**Band gap, density and mean nearest-neighbour distance of crystals of space group Pmm2 that contain selenium**

We used VASP 6.6.1 with r2SCAN to calculate the band gap, density and mean nearest-neighbour distance of 12 crystals of space group Pmm2 that contain selenium. The table shows what came out. The mean atomic mass column is simply worked out from each formula.

| crystal | mean atomic mass (u) | band gap (eV) | density (g/cm³) | mean nearest-neighbour distance (Å) |
|---|---|---|---|---|
| Cu2ZnSnSe4 | 78.4 | 0.00 | 5.61 | 2.43 |
| Hg4Te2SeS | 146.1 | 0.00 | 7.67 | 2.68 |
| SnPb3Se4 | 132.0 | 0.27 | 7.51 | 2.94 |
| MgCdTeSe | 85.8 | 1.68 | 4.62 | 2.67 |
| SnPbSeS | 109.2 | 0.00 | 6.58 | 2.86 |
| Mg2Zn2SeS3 | 44.3 | 2.79 | 3.37 | 2.39 |
| ZnCdSeS | 72.2 | 1.46 | 5.01 | 2.44 |
| Pb8Se5S3 | 134.3 | 0.62 | 7.84 | 3.02 |
| Hg8Te7Se | 161.1 | 0.00 | 7.68 | 2.81 |
| Zn8Te7Se | 93.5 | 1.53 | 5.59 | 2.60 |
| Be3HgSe2S2 | 56.2 | 1.83 | 5.09 | 2.22 |
| Cd8Te7Se | 117.0 | 1.02 | 5.64 | 2.79 |

The mean nearest-neighbour distance ranges from 2.22 Å for Be3HgSe2S2 up to 3.02 Å for Pb8Se5S3. Crystals with a larger mean nearest-neighbour distance mostly also have a higher mean atomic mass. SnPbSeS and Hg4Te2SeS depart from this pattern. The mean nearest-neighbour distance is larger for SnPbSeS (2.86 Å) than for Hg4Te2SeS (2.68 Å), yet the mean atomic mass of SnPbSeS, at 109.2 u, is lower than the 146.1 u found for Hg4Te2SeS.

It is worth remembering that some of these crystals exist only on paper, and calculations of this kind do not show which ones can be made.